Calculated c-axis Drude plasma energy and basal-plane product of resistivity and mean free path for crystals that contain copper

Calculations with PBEsol in VASP 6.6.1 give the c-axis Drude plasma energy and basal-plane product of resistivity and mean free path shown here. The set holds 10 crystals that contain copper.

```
crystal   structure  c-axis Drude plasma energy (eV)  basal-plane product of resistivity and mean free path (×10⁻¹⁶ Ω m²)
Cu3Au        I4/mmm                             8.52                                                                 8.39
AlCu2        P4/nmm                             8.30                                                                 5.83
Cu2Sn        P4/nmm                             7.46                                                                 7.70
CuS       NiAs type                             7.34                                                                10.77
InCuAuBi       P3m1                             6.15                                                                10.25
TaAl3Cu2       P4mm                             4.81                                                                 9.04
AlCu2Se2     I4/mmm                             4.41                                                                16.19
SrCu2As2     I4/mmm                             3.88                                                                16.80
AlCoCu2        P4mm                             3.80                                                                10.30
LaCuSi     P6_3/mmc                             1.42                                                                26.87
```

LaCuSi has the largest basal-plane product of resistivity and mean free path in the table, at 26.87 ×10⁻¹⁶ Ω m². AlCu2 has the smallest basal-plane product of resistivity and mean free path, at 5.83 ×10⁻¹⁶ Ω m². There is a tendency here. Crystals with a higher c-axis Drude plasma energy mostly show a smaller basal-plane product of resistivity and mean free path. Take CuS and TaAl3Cu2. CuS has the higher c-axis Drude plasma energy, 7.34 eV against 4.81 eV. But its basal-plane product of resistivity and mean free path is larger, 10.77 ×10⁻¹⁶ Ω m² against 9.04 ×10⁻¹⁶ Ω m². The same happens with AlCu2Se2 and AlCoCu2. Here AlCu2Se2 has a higher c-axis Drude plasma energy (4.41 eV, compared with 3.80 eV for AlCoCu2). Its basal-plane product of resistivity and mean free path, however, is larger. The values are 16.19 ×10⁻¹⁶ Ω m² for AlCu2Se2 and 10.30 ×10⁻¹⁶ Ω m² for AlCoCu2.